We calculated the formation energy and minimum direct gap of 12 crystals that contain zinc with optB86b-vdW, using VASP 6.6.1. The results are collected in the table. Mind that the mean atomic mass is not calculated here. It is fixed by the chemical formula.

```
crystal               formation energy (eV/atom)  mean atomic mass (u)  minimum direct gap (eV)
ZnTe (zinc blende)                        -0.412                    96                     1.11
Zn3PbTeSe2S (Pm)                          -0.501                    90                     1.23
Zn3GeTeSe2S (Pm)                          -0.473                    73                     1.24
MgZn3TeSe2S (Pm)                          -0.743                    67                     0.56
Zn5Se3S2 (I-4m2)                          -0.760                    63                     1.41
ZnSiAsP (I2_12_12_1)                      -0.229                    50                     1.23
ZnS (wurtzite)                            -0.906                    49                     2.10
Mg2Zn3SeS4 (R3m)                          -1.089                    45                     1.76
Ca2ZnO3 (P-6m2)                           -2.512                    32                     1.72
Mg2ZnO3 (P-6m2)                           -2.453                    27                     2.42
Mg3ZnO4 (P4/mmm)                          -2.612                    25                     3.53
Mg3ZnO4 (Cmmm)                            -2.613                    25                     3.43
```

The largest minimum direct gap in the table belongs to Mg3ZnO4 (P4/mmm), at 3.53 eV. The smallest belongs to MgZn3TeSe2S, at 0.56 eV. Crystals with a higher mean atomic mass mostly have a smaller minimum direct gap. One exception is Zn3PbTeSe2S. Its mean atomic mass is higher than that of MgZn3TeSe2S (90 u against 67 u), and still its minimum direct gap, at 1.23 eV, is larger than that of MgZn3TeSe2S, at 0.56 eV. Averaged over the 4 crystals that contain oxygen, the minimum direct gap is 2.77 eV. The remaining crystals give a mean of 1.33 eV.